### Calculated band gap and volume per atom for crystals that contain scandium

The table lists band gap and volume per atom for 12 crystals that contain scandium, calculated with PBE in VASP 6.6.1. Mean atomic mass is listed for reference. It is determined by the formula and not by the calculations.

\begin{tabular}{lrrr}
\hline
crystal & band gap (eV) & mean atomic mass (u) & volume per atom (Å³) \\
\hline
Sc4ZnCdO8 (F-43m) & 2.9 & 34.7 & 12.8 \\
Ba2ScTaO6 (Amm2) & 1.6 & 59.7 & 14.5 \\
Sc2GaN3 (I4/mmm) & 0.5 & 33.6 & 11.1 \\
Sc4AlInN6 (Cmmm) & 0.5 & 33.8 & 11.4 \\
Sc3AlN4 (P2\_1/m) & 0.3 & 27.2 & 10.8 \\
Sc3AlN4 (Cmmm) & 0.3 & 27.2 & 10.8 \\
ScMn6Ge2Sn4 (P6/mmm) & 0.0 & 76.5 & 16.2 \\
ScNb3Al12 (P4mm) & 0.0 & 40.5 & 16.3 \\
Sc2SnPbO6 (P4/mmm) & 0.0 & 51.2 & 13.7 \\
Na2ScTa2O8 (P4/mmm) & 0.0 & 44.7 & 15.3 \\
Sc4Al3Ru (Im-3m) & 0.0 & 45.2 & 18.6 \\
Mg2ScTaS6 (Fm-3m) & 0.0 & 46.7 & 22.9 \\
\hline
\end{tabular}

The data show a tendency for a larger volume per atom to go with a higher mean atomic mass. Compare ScNb3Al12 (volume per atom 16.3 Å³, mean atomic mass 40.5 u) with Sc2SnPbO6 (volume per atom 13.7 Å³, mean atomic mass 51.2 u). Here the crystal with the larger volume per atom has the lower mean atomic mass.

With PBE, calculated band gaps usually fall below the measured values.